**Point defects in crystals that contain nitrogen and their calculated distance to the site's neighbours, change in volume per atom and density of states near the Fermi level**

We consider 9 point defects in crystals that contain nitrogen. Their distance to the site's neighbours, change in volume per atom and density of states near the Fermi level were calculated at the r2SCAN+SOC level with the unnamed code and are listed in the table.

```
crystal  crystal structure                      defect  mean distance to neighbours (Å)  change in volume (%)  DOS within 0.4 eV of the Fermi level (states/eV per atom)
TaMoN               P4/nmm                      25% As                           2.8425                  23.1                                                      0.390
Ti5Ge3N           P6_3/mcm   C-doped, cell of 36 atoms                           2.1549                   0.4                                                      0.547
NbN              NiAs type  Re-doped, cell of 36 atoms                           2.1526                  -0.4                                                      0.159
Sc3InN               Pm-3m   C-doped, cell of 40 atoms                           2.2424                   0.7                                                      0.432
MoN               P6_3/mmc  Zr-doped, cell of 72 atoms                           2.2549                   0.6                                                      0.383
Ta4NbN5              P-6m2  Mo-doped, cell of 40 atoms                           2.2185                  -0.4                                                      0.067
WN                 WC type                     12.5% F                           2.3724                   3.8                                                      0.407
Ti2N                rutile                    12.5% Hf                           2.1731                   3.3                                                      0.461
ZrN              rock salt  Pb-doped, cell of 32 atoms                           2.4397                   2.7                                                      0.306
```

Among these crystals, TaMoN with 25% As has the largest distance to the site's neighbours, 2.8425 Å, and Re-doped NbN the smallest, 2.1526 Å. Crystals with a larger distance to the site's neighbours tend to have a larger change in volume per atom as well, although the trend is not strict. An example that departs from the trend is Zr-doped MoN. Its distance to the site's neighbours of 2.2549 Å lies above the 2.1731 Å of Ti2N with 12.5% Hf, yet its change in volume per atom is smaller: 0.6 % against 3.3 %.